## Computed elastic constant C13, volume per atom and density of crystals of space group P4mm

The table lists the elastic constant C13, volume per atom and density of 20 crystals of space group P4mm, calculated with EAM in LAMMPS 22 Jul 2025.

<table>
<tr><th>crystal</th><th>C13 (GPa)</th><th>volume per atom (Å³)</th><th>density (g/cm³)</th></tr>
<tr><td>ZrTiCu2</td><td>107.8</td><td>15.343</td><td>7.20</td></tr>
<tr><td>TiCoNiCu</td><td>116.0</td><td>12.899</td><td>7.37</td></tr>
<tr><td>Fe7Co4Ni3</td><td>148.7</td><td>11.442</td><td>8.32</td></tr>
<tr><td>Fe2Co3Ni3</td><td>143.0</td><td>11.177</td><td>8.63</td></tr>
<tr><td>Co2Ni3Cu3</td><td>122.4</td><td>11.320</td><td>8.89</td></tr>
<tr><td>FeCo2Pd</td><td>163.1</td><td>12.283</td><td>9.47</td></tr>
<tr><td>FeNi3Pd2</td><td>140.9</td><td>12.496</td><td>9.85</td></tr>
<tr><td>Fe2Co3Pd3</td><td>168.8</td><td>12.742</td><td>9.90</td></tr>
<tr><td>TiTaMo2</td><td>154.3</td><td>16.524</td><td>10.57</td></tr>
<tr><td>ZrTaCu2</td><td>121.3</td><td>15.351</td><td>10.80</td></tr>
<tr><td>Fe2Co2Ni3Pt</td><td>154.6</td><td>11.402</td><td>10.94</td></tr>
<tr><td>FeCo3Ni3Pt</td><td>163.6</td><td>11.339</td><td>11.05</td></tr>
<tr><td>CoNiCuPt</td><td>149.7</td><td>11.960</td><td>13.06</td></tr>
<tr><td>Fe3Ni3Pt2</td><td>174.5</td><td>11.645</td><td>13.08</td></tr>
<tr><td>Co3Ni3Pt2</td><td>179.3</td><td>11.649</td><td>13.24</td></tr>
<tr><td>Fe2Co3Pt3</td><td>185.7</td><td>12.380</td><td>14.65</td></tr>
<tr><td>Co2Ni2PdPt3</td><td>188.0</td><td>12.822</td><td>15.01</td></tr>
<tr><td>Ni3Pd2Pt3</td><td>183.7</td><td>13.404</td><td>15.09</td></tr>
<tr><td>TaW2Mo</td><td>187.2</td><td>16.268</td><td>16.45</td></tr>
<tr><td>Au5Pd3</td><td>163.6</td><td>16.133</td><td>16.78</td></tr>
</table>

Co2Ni2PdPt3 has the highest elastic constant C13 in the table, 188.0 GPa, and ZrTiCu2 the lowest, 107.8 GPa. Crystals with a higher density mostly have a higher elastic constant C13 as well. Compare CoNiCuPt with Fe2Co3Pd3: CoNiCuPt has the higher density (13.06 g/cm³ versus 9.90 g/cm³) but the lower elastic constant C13 (149.7 GPa versus 168.8 GPa).